The density and volume per atom given here for 16 crystals that contain gallium were calculated, with PBEsol as the method and SIESTA 5.4.2 as the code. Unlike the other columns, the mean atomic mass is simply worked out from the formula.

```
crystal             mean atomic mass (u)  density (g/cm³)  volume per atom (Å³)
Ga2O3 (R3m)                           37            5.957                 10.45
MgGa2O4 (R3m)                         33            5.149                 10.49
Sc3GaO6 (R3)                          30            4.489                 11.12
GaCu6Ge (Pmm2)                        65            8.921                 12.18
Lu3GaO6 (Cm)                          69            8.704                 13.17
YGa4InN6 (P3m1)                       47            5.918                 13.25
GaCu6Pb (Pmm2)                        82           10.008                 13.65
HfGaNi2As (I4mm)                      88           10.136                 14.43
GaAgSO (P3m1)                         56            5.678                 16.50
ScGa2Mo (Pmm2)                        70            6.920                 16.82
ScNbGa4 (F222)                        69            6.765                 17.05
Ga6As4PN (Pmm2)                       64            5.174                 20.41
GaAgHg2S4 (Pmn2_1)                    88            6.213                 23.62
GaInAg2Se4 (I-4)                      90            5.686                 26.15
Ga2In2SbAs3 (Cm)                      89            5.441                 27.30
Al4GaSb4As (Cm)                       74            4.354                 28.21
```

- The largest volume per atom belongs to Al4GaSb4As, at 28.21 Å³. The smallest belongs to Ga2O3, at 10.45 Å³.
- In most cases, the crystal with the larger volume per atom also has the higher mean atomic mass.
- Against the tendency, the mean atomic mass of Ga6As4PN is lower than that of GaCu6Pb (64 u against 82 u), even though Ga6As4PN has the larger volume per atom (20.41 Å³ against 13.65 Å³).